Calculations with PBE, performed in GPAW, provide the work function, density of states near the Fermi level, band gap and surface energy of 12 films that contain antimony, which are shown in the table.

| crystal | crystal structure | film | work function (eV) | DOS within 0.2 eV of the Fermi level (states/eV per atom) | band gap (eV) | surface energy (J/m²) |
|---|---|---|---|---|---|---|
| BaCuSbF(100) | P4/nmm | 9.0 Å | 3.8 | 0.5 | 0.000 | 0.4 |
| SrCu2Sb2(100) | P4/nmm | 4.6 Å | 3.9 | 0.4 | 0.000 | 0.5 |
| MgAgSb(100) | P4/nmm | 11.1 Å | 4.0 | 0.2 | 0.000 | 0.4 |
| TiSb2(101) | I4/mcm | 8.8 Å | 4.1 | 0.7 | 0.000 | 0.9 |
| CdAuSb(110) | half-Heusler | 9.4 Å | 4.3 | 0.3 | 0.000 | 0.4 |
| Ru2SbP(010) | Pmn2_1 | 6.5 Å | 4.3 | 0.8 | 0.000 | 1.5 |
| MnNiSb(110) | half-Heusler | 4.2 Å | 4.4 | 0.7 | 0.000 | 1.2 |
| AuSb2(001) | Pa-3 | 13.6 Å | 4.4 | 0.4 | 0.000 | 0.3 |
| LaCuSbO(100) | P4/nmm | 4.1 Å | 4.4 | 0.8 | 0.000 | 0.6 |
| InNi4Sb(11-20) | P-6m2 | 4.3 Å | 4.5 | 1.2 | 0.000 | 1.0 |
| TiFeSb4(100) | I422 | 13.3 Å | 4.6 | 0.6 | 0.000 | 0.5 |
| NiSbS(001) | P2_13 | 11.9 Å | 4.7 | 0.5 | 0.000 | 0.4 |

The values of surface energy span the interval between AuSb2(001), at 0.3 J/m², and Ru2SbP(010), at 1.5 J/m². The surface energy and the density of states near the Fermi level tend to rise together: most crystals with a higher surface energy also have a higher density of states near the Fermi level. A case that does not fit is that of MgAgSb(100) and AuSb2(001). The surface energy is 0.4 J/m² for MgAgSb(100) and 0.3 J/m² for AuSb2(001), and the density of states near the Fermi level is 0.2 states/eV per atom and 0.4 states/eV per atom, so the crystal with the higher surface energy here has the lower density of states near the Fermi level.